## Calculated density of states near the Fermi level and work function of films with (100) faces

This table holds calculated density of states near the Fermi level and work function for 16 films with (100) faces. The calculations used BLYP and were run in SIESTA. Before these calculations, all structures had been relaxed with PBEsol.

```
crystal,crystal structure,film,DOS within 0.2 eV of the Fermi level (states/eV per atom),work function (eV)
Pd2SiGe(100),P2_1,14.8 Å,0.34,4.1
ZrTi4N5(100),C2/m,4.4 Å,0.51,3.5
Al2CoNi(100),Pmma,8.1 Å,0.45,4.2
TiGe2(100),Fddd,3.7 Å,0.65,3.5
FeCoNi(100),I4mm,6.1 Å,0.99,3.8
NiB(100),Cmcm,8.7 Å,0.40,4.5
MnFe6(100),C2/m,4.4 Å,1.29,3.6
Hf2Pd(100),I4/mmm,6.5 Å,0.70,2.7
Ti2Co(100),I4/mmm,11.8 Å,1.17,2.8
Ti2Si3Ge(100),C2,8.4 Å,0.48,3.6
Hf4ZnAu(100),C2/m,22.7 Å,1.02,3.0
NiPdSiGe(100),Pmn2_1,6.9 Å,0.43,4.1
AlGa(100),Cmmm,18.2 Å,0.41,3.6
LiSc(100),P4/nmm,6.4 Å,1.06,2.0
TiSi(100),Cmmm,10.9 Å,0.63,3.2
MnCoSi(100),Pnma,5.6 Å,0.66,3.3
```

Where the work function is larger, the density of states near the Fermi level is mostly lower. MnFe6(100) and Hf2Pd(100) go against this tendency. MnFe6(100) has the larger work function of the two (3.6 eV against 2.7 eV). Yet its density of states near the Fermi level is higher: 1.29 states/eV per atom against 0.70 states/eV per atom.

The density of states near the Fermi level ranges from 0.34 states/eV per atom for Pd2SiGe(100) to 1.29 states/eV per atom for MnFe6(100). Mean density of states near the Fermi level: 0.47 states/eV per atom for the 4 crystals that contain germanium, 0.77 states/eV per atom for the rest.